Table of density, minimum direct gap and formation energy for crystals that contain selenium

Here you find 10 crystals that contain selenium with their density, minimum direct gap and formation energy, each calculated with r2SCAN in VASP 6.6.1.

```
crystal,density (g/cm³),minimum direct gap (eV),formation energy (eV/atom)
Mg2SeS (Pmmn),3.50,2.664,-1.56
ZrHfSe4 (Pmmn),6.79,0.627,-1.25
MgCdSeS (Pmm2),4.01,2.161,-1.16
Mg2PbSe3 (P-3m1),5.84,1.853,-1.16
LuAlGa2Se6 (R3),5.91,0.815,-0.95
Li3AgSe2 (R-3m),4.53,2.030,-0.88
ZnIn2Se4 (spinel),5.81,0.854,-0.71
Cd5PbSe3S3 (Cm),5.36,1.655,-0.70
Zn4Te2SeS (Cm),5.26,1.380,-0.69
InCuSeS (Cc),5.27,0.264,-0.60
```

Of all entries, Mg2SeS shows the largest minimum direct gap (2.664 eV) and InCuSeS the smallest (0.264 eV). As the density rises, the minimum direct gap tends to fall. Mg2PbSe3 and InCuSeS go against the tendency. The density of Mg2PbSe3 is higher (5.84 g/cm³, compared with 5.27 g/cm³), and still its minimum direct gap is larger: 1.853 eV compared with 0.264 eV. Mg2PbSe3 (5.84 g/cm³) and LuAlGa2Se6 (5.91 g/cm³) hardly differ in density. Their minimum direct gap values, 1.853 eV and 0.815 eV, differ clearly.